# Crystals of four elements: computed minimum direct gap and effective hole mass

We calculated minimum direct gap and effective hole mass for 14 crystals of four elements with PBE in CP2K, and the results are collected in the table below. All structures used here come from an earlier relaxation with PBEsol.

| crystal | structure | minimum direct gap (eV) | hole mass (mₑ) |
|---|---|---|---|
| CsTlGe2Cl6 | P4/mmm | 0.6 | 0.062 |
| AlGa4In2N7 | Imm2 | 0.9 | 0.385 |
| Al2Ga3InN6 | P3m1 | 1.1 | 0.706 |
| Y6AlGaN8 | P3m1 | 1.2 | 0.491 |
| YScAlN3 | P3m1 | 1.5 | 0.430 |
| Al3In2AsP4 | Imm2 | 1.5 | 0.394 |
| KSn2BiO6 | Amm2 | 2.0 | 1.632 |
| ZrWBi2O8 | C2 | 2.2 | 0.699 |
| ZrTiSn2O6 | I4mm | 2.3 | 0.483 |
| HfTiSn2O8 | I-42m | 2.5 | 3.530 |
| Na2MoSnO6 | R-3 | 2.5 | 3.427 |
| ScTaPb2O6 | Amm2 | 2.8 | 0.551 |
| ZrHf2TiO8 | Cm | 3.2 | 3.159 |
| Li2TaNbO6 | Amm2 | 3.4 | 3.143 |

Of all the crystals listed, Li2TaNbO6 has the largest minimum direct gap (3.4 eV) and CsTlGe2Cl6 the smallest (0.6 eV). In most cases a larger effective hole mass goes along with a larger minimum direct gap. Compare Al2Ga3InN6 with ZrTiSn2O6: Al2Ga3InN6 has the larger effective hole mass, 0.706 mₑ against 0.483 mₑ, and still its minimum direct gap is smaller, 1.1 eV against 2.3 eV. For minimum direct gap, the mean is 2.6 eV across the 8 crystals that contain oxygen and 1.1 eV across the others.